Results for films that contain oxygen: work function and density of states near the Fermi level

Calculations with PBE in VASP 6.6.1 provided the work function and density of states near the Fermi level of 16 films that contain oxygen, which are listed in the table below. Before these calculations, all structures were relaxed with PBEsol.

<table>
<tr><th>crystal</th><th>crystal structure</th><th>film</th><th>work function (eV)</th><th>DOS within 0.2 eV of the Fermi level (states/eV per atom)</th></tr>
<tr><td>RhO2(100)</td><td>rutile</td><td>8.9 Å</td><td>6.3</td><td>0.88</td></tr>
<tr><td>Zr6CN2O(0001)</td><td>–</td><td>10 Å, O at the surface</td><td>4.1</td><td>0.79</td></tr>
<tr><td>NbO(110)</td><td>Pm-3m</td><td>6.9 Å</td><td>3.1</td><td>0.77</td></tr>
<tr><td>IrO2(100)</td><td>rutile</td><td>9.0 Å</td><td>6.3</td><td>0.69</td></tr>
<tr><td>BaHfO2(11-20)</td><td>R3m</td><td>7.3 Å</td><td>2.3</td><td>0.68</td></tr>
<tr><td>HfWO4(010)</td><td>Pmmm</td><td>10.3 Å</td><td>3.2</td><td>0.65</td></tr>
<tr><td>TiWO4(010)</td><td>Cmmm</td><td>13.7 Å</td><td>4.8</td><td>0.64</td></tr>
<tr><td>TiRuO4(110)</td><td>I4_1md</td><td>9.3 Å</td><td>6.3</td><td>0.60</td></tr>
<tr><td>CaCO(100)</td><td>–</td><td>9 Å, C at the surface</td><td>2.6</td><td>0.55</td></tr>
<tr><td>RuO2(001)</td><td>rutile</td><td>20.1 Å</td><td>4.4</td><td>0.52</td></tr>
<tr><td>Ir2SnO6(001)</td><td>–</td><td>10 Å, Sn at the surface</td><td>4.7</td><td>0.50</td></tr>
<tr><td>TaWO4(100)</td><td>Cmmm</td><td>14.0 Å</td><td>4.4</td><td>0.46</td></tr>
<tr><td>Zr2CO(110)</td><td>P4/mmm</td><td>9.2 Å</td><td>2.7</td><td>0.40</td></tr>
<tr><td>Ge5Te2O8(100)</td><td>–</td><td>11 Å, Te at the surface</td><td>5.4</td><td>0.22</td></tr>
<tr><td>WSiO4(100)</td><td>Cmmm</td><td>12.7 Å</td><td>5.3</td><td>0.12</td></tr>
<tr><td>Hf3Sn3Se2O10(010)</td><td>–</td><td>10 Å, Se at the surface</td><td>4.3</td><td>0.08</td></tr>
</table>

Within this set, the density of states near the Fermi level does not follow the work function in any clear way. Splitting the table by whether the crystals contain carbon gives a mean work function of 3.1 eV for those 3 and 4.7 eV for the rest.